Calculations with r2SCAN+rVV10 in VASP gave the ionisation energy, band gap and electron affinity of the 10 films with (010) faces that contain oxygen shown below. Prior to the calculations, each structure was relaxed using PBEsol.

| crystal | crystal structure | film | ionisation energy (eV) | band gap (eV) | electron affinity (eV) |
|---|---|---|---|---|---|
| Na2LiN3O6(010) | Imm2 | 10.3 Å | 5.5 | 2.8 | 2.71 |
| Ta2O5(010) | Cmmm | 19.5 Å | 5.9 | 1.3 | 4.56 |
| Li2AlGaO4(010) | C2/m | 7.1 Å | 6.1 | 3.2 | 2.92 |
| ZrHfO4(010) | P2_1/m | 7.1 Å | 6.1 | 4.0 | 2.11 |
| V2SeO4(010) | – | 12 Å, Se at the surface | 6.4 | 0.9 | 5.47 |
| LiHC2O2(010) | P-1 | 4.7 Å | 6.5 | 3.2 | 3.31 |
| V2O5(010) | – | 12 Å, O at the surface | 7.0 | 1.5 | 5.45 |
| V2SO4(010) | – | 12 Å, S at the surface | 7.0 | 1.3 | 5.67 |
| ScTaO4(010) | P2/c | 11.4 Å | 7.3 | 4.5 | 2.88 |
| SiGeO4(010) | Cmmm | 9.2 Å | 7.9 | 2.6 | 5.32 |

The electron affinity and the band gap broadly move in opposite directions across the table. The trend does not hold for Li2AlGaO4(010) against Na2LiN3O6(010). Although Li2AlGaO4(010) has a larger electron affinity, 2.92 eV compared with 2.71 eV, its band gap of 3.2 eV is larger than the 2.8 eV of Na2LiN3O6(010).